Calculated band gap, volume per atom and formation energy for crystals of space group C2/m

So what's in the table: 8 crystals of space group C2/m, with band gap, volume per atom and formation energy for each, worked out using WC in SIESTA 5.4.2. One thing to remember about WC: its band gaps are usually on the small side compared with measurements.

```
crystal	band gap (eV)	volume per atom (Å³)	formation energy (eV/atom)
Mg3ZnF8	5.846	11.358	-3.33
Sr2MgB2O6	4.664	11.274	-2.96
Sr2MgB2S6	1.468	20.835	-1.31
Sr2MgB2Se6	1.081	24.278	-1.03
Ti2Ta3C5	0.000	10.655	-0.90
MgCuS2	0.000	17.029	-0.76
Ni2PdSb4	0.000	19.762	-0.14
Ta5Ag3	0.000	17.444	0.38
```

Crystals with a higher formation energy mostly have a smaller band gap. Here's a series where only one element changes down the group: Sr2MgB2O6 4.664 eV, Sr2MgB2S6 1.468 eV, Sr2MgB2Se6 1.081 eV. Band gap goes down at each step. Of the crystals listed, 5 contain magnesium. Their band gap averages 2.612 eV, against 0.000 eV for the remaining ones.